## Computed density of states near the Fermi level and Fermi velocity across crystals that contain copper

Calculations with PBE in ABINIT 10.8.3 gave the density of states near the Fermi level and Fermi velocity of 10 crystals that contain copper, which are listed here.

| crystal | structure | DOS within 0.2 eV of the Fermi level (states/eV per atom) | mean Fermi velocity (×10⁵ m/s) |
|---|---|---|---|
| TiCu | WC type | 1.18 | 2.7 |
| HfCu | WC type | 0.99 | 3.1 |
| CoCu2Ag | P2/m | 0.85 | 2.9 |
| CuO | rock salt | 0.77 | 4.5 |
| CoCu2Sn | P4/mmm | 0.66 | 3.7 |
| AlCoCu2 | P2/m | 0.57 | 3.8 |
| GaCuO2 | P4/mmm | 0.49 | 4.0 |
| CuPt | R-3m | 0.45 | 7.1 |
| AlCuAg | P3m1 | 0.33 | 8.8 |
| ZnCu | CsCl type | 0.25 | 12.7 |

Across the table, the Fermi velocity generally falls as the density of states near the Fermi level rises. CuO and AlCoCu2 run against this tendency: CuO has the higher density of states near the Fermi level (0.77 states/eV per atom against 0.57 states/eV per atom), yet its Fermi velocity is higher (4.5 ×10⁵ m/s against 3.8 ×10⁵ m/s). The Fermi velocity ranges from 2.7 ×10⁵ m/s for TiCu to 12.7 ×10⁵ m/s for ZnCu.